# Volume per atom, density of states near the Fermi level and density for a set of crystals that contain iridium

The volume per atom, density of states near the Fermi level and density of 17 crystals that contain iridium were computed with VASP, using PBE, and are shown in the following table. One column, the mean atomic mass, comes from the formula rather than from the calculations.

```
crystal,volume per atom (Å³),mean atomic mass (u),DOS within 0.2 eV of the Fermi level (states/eV per atom),density (g/cm³)
Li2IrOsO6 (R-3),10.055,49,0.44,8.130
Mn6FeIrN2 (Fm-3m),10.487,61,1.25,9.591
Ir2MoB4 (Immm),9.681,75,0.26,12.831
Cu6RhIr (P-6m2),12.683,85,0.91,11.070
AlCu2Ir (P4/mmm),13.133,87,0.54,10.947
IrRuSi2 (P4/mmm),13.125,87,0.68,11.053
Pd2PtIrSi4 (Pm),14.993,89,0.24,9.864
AlCuIr (C2/m),13.565,94,0.53,11.537
Co2Ir (C2/c),12.191,103,1.31,14.079
CoCuAgIr (P3m1),14.029,106,0.92,12.504
KInIr (half-Heusler),26.339,115,0.81,7.274
Ir4Si3Ge (Pm),14.852,116,0.50,12.938
IrMoTe2Se2 (P2/m),22.581,117,0.36,8.595
CrCoIrPb (F-43m),15.631,128,0.71,13.554
IrMo2 (fluorite),18.231,128,1.02,11.662
IrRu (P4/mmm),14.083,147,0.94,17.291
IrW (Pmma),15.171,188,0.62,20.581
```

On the whole, a larger volume per atom goes together with a higher mean atomic mass in this table. The tendency does not hold for KInIr and IrRu. With 26.339 Å³ against 14.083 Å³, KInIr has the larger volume per atom, but with 115 u against 147 u, its mean atomic mass is lower. Pd2PtIrSi4 and IrW have nearly the same volume per atom (14.993 Å³ and 15.171 Å³) but clearly different mean atomic mass (89 u and 188 u). Of the crystals in the table, KInIr has the largest volume per atom (26.339 Å³) and Ir2MoB4 the smallest (9.681 Å³).